## Computed band gaps for crystals that contain phosphorus

Using VASP with LAK, we computed the band gaps of 10 crystals that contain phosphorus, and the table reports the results. All structures used here were relaxed beforehand with r2SCAN. The mean atomic mass in the table is not a result of the calculations but follows directly from the formula.

```
crystal	structure	band gap (eV)	mean atomic mass (u)
Nb3AsP2	C2	0.00	69.26
PdPtPI	P3m1	0.00	114.84
PtPb3P2	P1	0.00	146.44
In5As4P	Cm	0.72	90.48
Al2In2SbAs2P	Pm	0.88	73.27
GaBP2	R3m	1.06	35.62
CaZn2P2	P-3m1	1.43	46.56
AlGa2BP4	Cm	1.50	37.64
Ga2AsP	Cm	1.94	61.34
GaP	zinc blende	2.24	50.35
```

The mean atomic mass and the band gap broadly move in opposite directions: a higher mean atomic mass usually goes with a smaller band gap. Compared with GaBP2, Ga2AsP has a higher mean atomic mass (61.34 u versus 35.62 u) but a band gap that is larger (1.94 eV versus 1.06 eV), contrary to the general tendency. Taking only the 4 crystals that contain gallium, the mean band gap comes to 1.69 eV. Over all other entries it is 0.51 eV.